Calculated substitution energy and density of states near the Fermi level of point defects in crystals that contain carbon

The table below gives calculated values of the substitution energy and density of states near the Fermi level for 11 point defects in crystals that contain carbon. All calculations used PBE as implemented in VASP 6.6.1.

\begin{tabular}{lrrrr}
\hline
crystal & crystal structure & defect & substitution energy (eV) & DOS within 0.4 eV of the Fermi level (states/eV per atom) \\
\hline
SnC & P3m1 & B-doped, cell of 24 atoms & -1.284 & 0.10 \\
Zr2Hf2CN3 & R3m & O-doped, cell of 32 atoms & -1.279 & 0.28 \\
HfTiSiC & Pmc2\_1 & P-doped, cell of 32 atoms & -1.217 & 0.39 \\
HfTa3C4 & R-3m & N-doped, +3\% biaxial strain in the (111) plane, cell of 32 atoms & -1.134 & 0.32 \\
Ta3AlC2 & P6\_3/mmc & B-doped, cell of 48 atoms & 0.176 & 0.23 \\
HfTa2AlC2 & P-6m2 & Si-doped, cell of 36 atoms & 0.255 & 0.37 \\
Hf5NbCN5 & P3m1 & Ti-doped, cell of 36 atoms & 0.314 & 0.31 \\
SiGe4C & P3m1 & Al-doped, cell of 24 atoms & 0.352 & 0.15 \\
Nb2C & CdI2 type & P-doped, cell of 27 atoms & 1.030 & 0.51 \\
HfC & P6\_3/mmc & Al-doped, cell of 32 atoms & 2.853 & 0.13 \\
TaNbCN & R3m & Sb-doped, cell of 28 atoms & 5.709 & 0.31 \\
\hline
\end{tabular}

No clear relation between density of states near the Fermi level and substitution energy is apparent in this table. For the 3 entries that contain niobium, the mean substitution energy is 2.351 eV, against -0.160 eV for the others. The substitution energy ranges from -1.284 eV for B-doped SnC to 5.709 eV for Sb-doped TaNbCN.

Here, the defects carry no charge, and the energies refer to exchange of atoms with the pure elements.